## Entropy at 298 K, Grüneisen parameter, Poisson's ratio and density of crystals of space group R-3m

This table contains 16 crystals of space group R-3m together with their entropy at 298 K, Grüneisen parameter, Poisson's ratio and density, each calculated with PBEsol as implemented in VASP.

| crystal | entropy at 298 K (J/(K·mol of atoms)) | Grüneisen parameter at 300 K | Poisson's ratio | density (g/cm³) |
|---|---|---|---|---|
| KYS2 | 31.7 | 1.4 | 0.236 | 3.183 |
| K3Cu3As2 | 41.3 | 1.5 | 0.294 | 3.993 |
| KYO2 | 23.9 | 1.4 | 0.245 | 4.219 |
| ScTi2B6 | 9.6 | 1.3 | 0.114 | 4.294 |
| Al2SbP | 32.4 | 1.7 | 0.357 | 4.439 |
| Ba2BrN | 44.0 | 1.5 | 0.310 | 5.323 |
| SrSn2As2 | 41.9 | 1.2 | 0.229 | 5.814 |
| Y2HfB6 | 14.7 | 1.3 | 0.137 | 7.025 |
| GaInO2 | 22.7 | 1.5 | 0.280 | 7.089 |
| ScGaIn2N4 | 21.5 | 2.3 | 0.272 | 7.255 |
| LuTlTe2 | 51.3 | 1.5 | 0.245 | 8.227 |
| NiCu | 28.8 | 1.9 | 0.317 | 9.424 |
| ZrTaC2 | 18.3 | 1.7 | 0.213 | 10.452 |
| Ta2NbB6 | 14.9 | 1.8 | 0.215 | 10.576 |
| ZrHfN2 | 20.5 | 1.8 | 0.252 | 10.681 |
| LuHf2B6 | 14.5 | 1.3 | 0.126 | 10.945 |

Of the crystals in the table, Al2SbP has the highest Poisson's ratio (0.357) and ScTi2B6 the lowest Poisson's ratio (0.114). The entropy at 298 K tends to increase with the Poisson's ratio: crystals whose Poisson's ratio is higher mostly have a higher entropy at 298 K.

An exception is GaInO2: its Poisson's ratio is higher than that of SrSn2As2 (0.280 against 0.229), yet its entropy at 298 K is lower (22.7 J/(K·mol of atoms) against 41.9 J/(K·mol of atoms)). A mean Poisson's ratio of 0.148 is found for the 4 crystals that contain boron, and one of 0.271 for the rest.